# Computed change in volume per atom and distance to the site's neighbours of point defects in crystals that contain iodine

Listed: 14 point defects in crystals that contain iodine, with their change in volume per atom and distance to the site's neighbours from PBEsol calculations in VASP 6.6.1.

| crystal | crystal structure | defect | change in volume (%) | mean distance to neighbours (Å) |
|---|---|---|---|---|
| CsRbIBr | P4/mmm | 25% Te | −0.184 | 3.6561 |
| NaAlI4 | Pnma | Mg-doped, cell of 24 atoms | −0.206 | 3.2748 |
| TlPbI3 | Cmcm | Sb-doped, cell of 30 atoms | 0.012 | 3.0996 |
| Ca2AsI | P3m1 | 25% Sn | 2.993 | 3.0584 |
| Sr2IN | R-3m | S-doped, cell of 28 atoms | 2.318 | 2.9002 |
| Ag5IO6 | R-3c | Hg-doped, cell of 24 atoms | 1.490 | 2.6782 |
| BaIF | P4/nmm | H-doped, cell of 24 atoms | −0.217 | 2.6778 |
| Cs2PdI6 | Fm-3m | Ir-doped, cell of 36 atoms | 0.955 | 2.6680 |
| AgI | I4/mmm | S-doped, −0.8% biaxial strain in the (001) plane, cell of 32 atoms | −1.444 | 2.6081 |
| FePI | Pmn2_1 | Sb-doped, cell of 24 atoms | 3.379 | 2.4763 |
| LiIO3 | P6_3 | Pb-doped, cell of 30 atoms | 11.722 | 2.4461 |
| Cu4ICl3 | R3m | Te-doped, −1% biaxial strain in the (111) plane, cell of 32 atoms | 0.085 | 2.4427 |
| CdHgPI | Pmm2 | 25% Al | −1.357 | 2.3613 |
| RbCdH2I3O | Cc | N-doped, cell of 32 atoms | −0.670 | 1.0397 |

Range of the distance to the site's neighbours: from 1.0397 Å for N-doped RbCdH2I3O to 3.6561 Å for CsRbIBr with 25% Te. Sorting by change in volume per atom gives no clear order in the distance to the site's neighbours. Mean distance to the site's neighbours: 2.0547 Å for the 3 crystals that contain oxygen, 2.8385 Å for the rest.